# Calculated effective electron mass and formation energy of crystals that contain selenium

I ran PBEsol+D3(BJ) calculations in SIESTA for 14 crystals that contain selenium, and the table gives the resulting effective electron mass and formation energy. The mean atomic mass is not a result of the calculations. It follows directly from the formula.

\begin{tabular}{lrrr}
\hline
crystal & mean atomic mass (u) & electron mass (mₑ) & formation energy (eV/atom) \\
\hline
Na4Mg2SeS3 (Fmm2) & 31.6 & 0.279 & -1.214 \\
Na4Mg2Se3S (Fmm2) & 41.0 & 0.248 & -1.121 \\
MgBeSe2 (P6\_3mc) & 47.8 & 0.196 & -0.826 \\
Zn5SeS4 (I-4m2) & 53.4 & 0.167 & -0.765 \\
MgZnSe2 (P6\_3mc) & 61.9 & 0.133 & -0.836 \\
Zn4TeSeS2 (P-42m) & 66.5 & 0.140 & -0.509 \\
MgCd3Se2S2 (R3m) & 72.9 & 0.120 & -0.764 \\
Zn2HgSeS2 (Cm) & 79.1 & 0.099 & -0.634 \\
In2SeS (R3m) & 85.2 & 0.081 & -0.538 \\
GaInSe2 (R3m) & 85.6 & 0.063 & -0.482 \\
Cd4TeSeS2 (Cm) & 90.0 & 0.086 & -0.487 \\
ZnCd4Se5 (I-4m2) & 91.0 & 0.068 & -0.479 \\
Cd3HgSe2S2 (Pmm2) & 95.0 & 0.055 & -0.489 \\
Zn2HgTe2Se (I-4m2) & 110.9 & 0.039 & -0.177 \\
\hline
\end{tabular}

As a rule, though not without exceptions, a higher mean atomic mass goes together with a higher formation energy in this table. An exception is Zn2HgSeS2: its mean atomic mass (79.1 u) is higher than that of Zn4TeSeS2 (66.5 u), yet its formation energy (-0.634 eV/atom) is lower than that of Zn4TeSeS2 (-0.509 eV/atom).

Cd3HgSe2S2 and GaInSe2 do not follow the tendency either. For Cd3HgSe2S2 the mean atomic mass is higher (95.0 u, as opposed to 85.6 u for GaInSe2), whereas its formation energy is lower, -0.489 eV/atom compared with -0.482 eV/atom. A mean formation energy of -0.952 eV/atom is found for the 5 crystals that contain magnesium, compared with -0.507 eV/atom for the remainder. Of the crystals listed, Zn2HgTe2Se has the highest formation energy, at -0.177 eV/atom, while Na4Mg2SeS3 has the lowest, at -1.214 eV/atom.